Listed are 12 films with (110) faces. For each, electron affinity, surface energy, ionisation energy and band gap were calculated with PBE, using CP2K.

```
crystal        crystal structure    film  electron affinity (eV)  surface energy (J/m²)  ionisation energy (eV)  band gap (eV)
HfC(110)             zinc blende   7.1 Å                     3.0                    2.0                   3.302            0.3
GaAs(110)            zinc blende  18.3 Å                     4.2                    0.6                   4.848            0.6
BP(110)              zinc blende   6.4 Å                     5.1                    2.0                   5.795            0.7
GaCuSe2(110)               I-42d  10.0 Å                     4.3                    0.3                   5.154            0.8
In2Ge2O7(110)               C2/m  15.9 Å                     6.0                    0.8                   7.414            1.4
SrTe(110)              rock salt   9.4 Å                     2.2                    0.6                   3.727            1.5
CuCl(110)            zinc blende   5.7 Å                     3.8                   -0.1                   5.366            1.5
CaO(110)               rock salt   3.4 Å                     1.4                    1.2                   3.841            2.4
BN(110)              zinc blende   7.7 Å                     4.2                    2.8                   6.687            2.5
TaBiO4(110)             I4_1/amd  10.5 Å                     4.5                    0.6                   7.496            3.0
SiGeO4(110)               C222_1  10.2 Å                     4.7                    1.0                   8.425            3.8
TaAlO4(110)               I4_1md   4.6 Å                     4.1                    1.0                   7.998            3.9
```

A higher ionisation energy mostly goes with a larger electron affinity. One exception: ionisation energy is 7.998 eV for TaAlO4(110) and 5.795 eV for BP(110), while electron affinity is 4.1 eV for TaAlO4(110) and 5.1 eV for BP(110), so the electron affinity of TaAlO4(110) is smaller despite its higher ionisation energy. The tendency also fails for CuCl(110) relative to GaAs(110). With ionisation energy values of 5.366 eV and 4.848 eV, CuCl(110) has the higher ionisation energy, whereas its electron affinity of 3.8 eV is smaller than the value of 4.2 eV for GaAs(110).